# Calculated density of states near the Fermi level, Fermi velocity and mean nearest-neighbour distance of crystals that contain selenium

This table holds the density of states near the Fermi level, Fermi velocity and mean nearest-neighbour distance that I calculated for 6 crystals that contain selenium. The calculations were done with WC in SIESTA.

\begin{tabular}{lrrrr}
\hline
crystal & structure & DOS within 0.2 eV of the Fermi level (states/eV per atom) & mean Fermi velocity (×10⁵ m/s) & mean nearest-neighbour distance (Å) \\
\hline
HgPSe2 & R-3m & 0.4 & 7.6 & 2.7303 \\
HgSbSe2 & R-3m & 0.5 & 7.3 & 2.9324 \\
ScSe & rock salt & 0.6 & 6.5 & 2.7162 \\
Zn2TeSe & P4/mmm & 0.4 & 4.9 & 2.7604 \\
ZnSe & rock salt & 0.3 & 4.4 & 2.6622 \\
CsGaSeO & Pmm2 & 0.2 & 3.4 & 2.2978 \\
\hline
\end{tabular}

- The mean nearest-neighbour distance and the Fermi velocity tend to rise together: a larger mean nearest-neighbour distance usually comes with a higher Fermi velocity.
- HgSbSe2 and HgPSe2 are an exception. HgSbSe2 has the larger mean nearest-neighbour distance (2.9324 Å against 2.7303 Å). Yet its Fermi velocity is lower, at 7.3 ×10⁵ m/s against 7.6 ×10⁵ m/s.
- I find the largest mean nearest-neighbour distance for HgSbSe2 (2.9324 Å) and the smallest for CsGaSeO (2.2978 Å).